For 10 films with (10-10) faces, the density of states near the Fermi level and surface energy below were calculated with r2SCAN in VASP.

\begin{tabular}{lrrrr}
\hline
crystal & crystal structure & film & DOS within 0.2 eV of the Fermi level (states/eV per atom) & surface energy (J/m²) \\
\hline
MgAl2AgAu2(10-10) & P-3m1 & 11.6 Å & 0.28 & 1.201 \\
CrAg2O2(10-10) & P-3m1 & 5.0 Å & 0.30 & 1.204 \\
Ta2NbC3(10-10) & P-3m1 & 8.2 Å & 0.31 & 3.313 \\
Mg2Pb(10-10) & CdI2 type & 5.9 Å & 0.35 & 0.517 \\
HfN(10-10) & NiAs type & 10.8 Å & 0.36 & 2.248 \\
ZrVN2(10-10) & R-3m & 5.4 Å & 0.40 & 2.148 \\
ZrV2N3(10-10) & P-3m1 & 7.8 Å & 0.50 & 1.894 \\
NiS(10-10) & NiAs type & 5.9 Å & 0.52 & 0.440 \\
BaMg2(10-10) & P6\_3/mmc & 5.7 Å & 0.95 & 0.477 \\
IrRu(10-10) & P-3m1 & 9.4 Å & 1.29 & 2.991 \\
\hline
\end{tabular}

Knowing the density of states near the Fermi level of a crystal in this table says little about its surface energy. Averaged over the 3 crystals that contain magnesium, the surface energy is 0.732 J/m². The remaining crystals average 2.034 J/m². The highest surface energy belongs to Ta2NbC3(10-10), the lowest to NiS(10-10).